## Crystals of three elements and their calculated Fermi velocity and density of states near the Fermi level

The entries in the table are the Fermi velocity and density of states near the Fermi level of 12 crystals of three elements, computed with PW91 in GPAW 26.7.0. These calculations start from structures relaxed with PBEsol, not with the method used for the properties themselves. The column with the mean atomic mass is taken from the formula of each crystal rather than computed.

| crystal | structure | mean Fermi velocity (×10⁵ m/s) | mean atomic mass (u) | DOS within 0.2 eV of the Fermi level (states/eV per atom) |
|---|---|---|---|---|
| SiPbBi2 | R3m | 5.810 | 163.31 | 0.417 |
| Cd2TeSe | R-3m | 4.607 | 107.85 | 0.314 |
| AlRhIr | P3m1 | 3.449 | 107.37 | 0.850 |
| HfWN2 | P3m1 | 2.315 | 97.59 | 0.255 |
| Al2PtRh | P4/mmm | 6.257 | 87.99 | 0.396 |
| HfMoN2 | P-3m1 | 3.892 | 75.61 | 0.269 |
| AlCoAg2 | P3m1 | 4.026 | 75.41 | 0.625 |
| MnFePd | P3m1 | 3.116 | 72.40 | 0.888 |
| HfTiN2 | P-6m2 | 4.162 | 63.59 | 0.271 |
| TaSiC2 | R3m | 3.670 | 58.26 | 0.389 |
| Al2CoCu | Heusler | 5.579 | 44.11 | 0.512 |
| BSbN2 | P3m1 | 4.406 | 40.15 | 0.232 |

No clear trend links the mean atomic mass to the Fermi velocity among the entries listed. The 3 crystals that contain hafnium have a mean Fermi velocity of 3.456 ×10⁵ m/s, compared with 4.547 ×10⁵ m/s for the rest. The Fermi velocity ranges from 2.315 ×10⁵ m/s for HfWN2 to 6.257 ×10⁵ m/s for Al2PtRh.